The minimum optical phonon frequency, lattice parameter a and maximum zone-centre phonon frequency without LO shift of 8 crystals with the spinel structure were calculated with SevenNet-0+D3(BJ) in SevenNet, and the results are collected in the following table. No calculation is needed for the mean atomic mass, which follows from the composition given by the formula.

```
crystal  mean atomic mass (u)  min. optical phonon at Γ (cm⁻¹)   a (Å)  max. phonon at Γ, no LO shift (cm⁻¹)
MgAl2S4                    30                              119  10.105                                 434.9
Sc2CdO4                    38                              117   9.029                                 634.8
ZnGa2O4                    38                              115   8.406                                 673.4
ZnAl2S4                    35                              114   9.971                                 440.3
HfZn2O4                    53                              105   8.710                                 778.3
Al2CdS4                    42                               94  10.265                                 417.6
Zn2PbO4                    57                               90   8.896                                 569.9
Al2HgS4                    55                               71  10.285                                 415.6
```

Maximum zone-centre phonon frequency without LO shift and lattice parameter a are negatively correlated in this set: crystals whose maximum zone-centre phonon frequency without LO shift is higher mostly have a smaller lattice parameter a. Compared with Zn2PbO4, Sc2CdO4 combines a higher maximum zone-centre phonon frequency without LO shift (634.8 cm⁻¹ versus 569.9 cm⁻¹) with a larger lattice parameter a (9.029 Å versus 8.896 Å), contrary to the tendency stated above. With 10.285 Å, Al2HgS4 has the largest lattice parameter a of all entries, whereas the lattice parameter a of ZnGa2O4, 8.406 Å, is the smallest. Separating the 4 crystals that contain sulfur from the others gives mean lattice parameters a of 10.157 Å and 8.760 Å, respectively.